Values of outward shift of the neighbours, maximum gap near the Fermi level and defect formation energy for 8 point defects in crystals that contain aluminium follow. They were calculated with r2SCAN in VASP.

| crystal | crystal structure | defect | mean outward shift of neighbours (Å) | max. gap near the Fermi level (eV) | defect formation energy (eV) |
|---|---|---|---|---|---|
| Al2O3 | R-3c | Al vacancy, cell of 39 atoms | 0.2 | 6.24 | 12.85 |
| YScAl2N4 | P2/m | Sc-on-Al antisite (site 2 of 2), cell of 32 atoms | 0.1 | 0.93 | −1.01 |
| AlCuS2 | I-42d | S vacancy, cell of 31 atoms | 0.1 | 2.27 | 3.86 |
| YAlO3 | Imma | O vacancy (5-fold site), cell of 39 atoms | 0.0 | 2.82 | 7.12 |
| GaAlP2 | R3m | Ga-on-Al antisite, cell of 28 atoms | 0.0 | 0.96 | 0.15 |
| Al2GaN3 | Cm | N vacancy (site 1 of 6), cell of 35 atoms | −0.1 | 2.27 | 4.74 |
| AlInAs2 | Pmn2_1 | Al-on-In antisite, cell of 32 atoms | −0.1 | 1.23 | −0.45 |
| AlBN2 | R3m | B-on-Al antisite, cell of 52 atoms | −0.2 | 3.82 | 0.27 |

At 6.24 eV, the maximum gap near the Fermi level of the Al vacancy in Al2O3 is the largest maximum gap near the Fermi level in the table. At 0.93 eV, that of the Sc-on-Al antisite in YScAl2N4 is the smallest maximum gap near the Fermi level. Defect formation energy and maximum gap near the Fermi level tend to rise together. Compared with the B-on-Al antisite in AlBN2, the N vacancy in Al2GaN3 has the higher defect formation energy (4.74 eV against 0.27 eV), yet its maximum gap near the Fermi level of 2.27 eV is smaller than the 3.82 eV of the B-on-Al antisite in AlBN2.

Only neutral defects are considered, and atoms are exchanged with the pure elements.